Table of band gaps for crystals of two elements

Using GPAW with LDA, band gaps were computed for 8 crystals of two elements, and these values make up the table below. Before these calculations, all structures were relaxed with a different method, r2SCAN+rVV10. Keep in mind that the mean atomic mass follows from the formula alone.

| crystal | mean atomic mass (u) | band gap (eV) |
|---|---|---|
| TlI (zinc blende) | 166 | 2.5 |
| PbI2 (P3m1) | 154 | 2.1 |
| WCl6 (Im-3m) | 57 | 1.7 |
| WTe2 (P6_3/mmc) | 146 | 0.9 |
| GeC (P6_3/mmc) | 42 | 0.4 |
| TiTe2 (P6_3mc) | 101 | 0.0 |
| Ge3Sn (Imm2) | 84 | 0.0 |
| SCl6 (Im-3m) | 35 | 0.0 |

Next, set mean atomic mass against band gap. On the whole, the crystals with a higher mean atomic mass are those with a larger band gap. Against the tendency, TiTe2 combines a higher mean atomic mass than WCl6 (101 u against 57 u) with a band gap that is smaller (0.0 eV against 1.7 eV). Turning to Ge3Sn and GeC, we meet another exception. The mean atomic mass is higher for Ge3Sn (84 u) than for GeC (42 u), yet the band gap of Ge3Sn is smaller, at 0.0 eV compared with 0.4 eV for GeC.